**Data brief: refractive index at 589 nm with excitons, energy of the first bright exciton and exciton binding energy of crystals of two elements**

The refractive index at 589 nm with excitons, energy of the first bright exciton and exciton binding energy of 8 crystals of two elements were computed at the G0W0+BSE level with VASP 6.6.1. The table below gives the results. Before these calculations, the structures were relaxed with HSE06+D3. Mean atomic masses were taken from the chemical formulas, not from the calculations.

```
crystal        refractive index at 589 nm, with excitons  first bright exciton (eV)  mean atomic mass (u)  binding energy of the lowest direct exciton (eV)
CF4 (C2/c)                                         1.296                      12.02                  17.6                                              3.63
SF6 (Im-3m)                                        1.319                      10.32                  20.9                                              4.79
CS2 (rutile)                                       1.759                       5.26                  25.4                                              2.87
AsCl3 (R-3)                                        1.754                       4.75                  45.3                                              1.80
HgCl (I4/mmm)                                      2.227                       4.55                 118.0                                              0.73
GeBr3 (R-3)                                        1.801                       4.11                  78.1                                              1.54
SO2 (Aea2)                                         1.516                       3.53                  21.4                                              4.11
GeI3 (R-3)                                         2.099                       3.01                 113.3                                              1.13
```

SF6 had the largest exciton binding energy, at 4.79 eV, and HgCl the smallest, at 0.73 eV. In general, the exciton binding energy was smaller where the mean atomic mass was higher. An exception appeared between SF6 and CF4. The mean atomic mass was 20.9 u for SF6 and 17.6 u for CF4, but the exciton binding energy was 4.79 eV and 3.63 eV, so the exciton binding energy of SF6 was larger.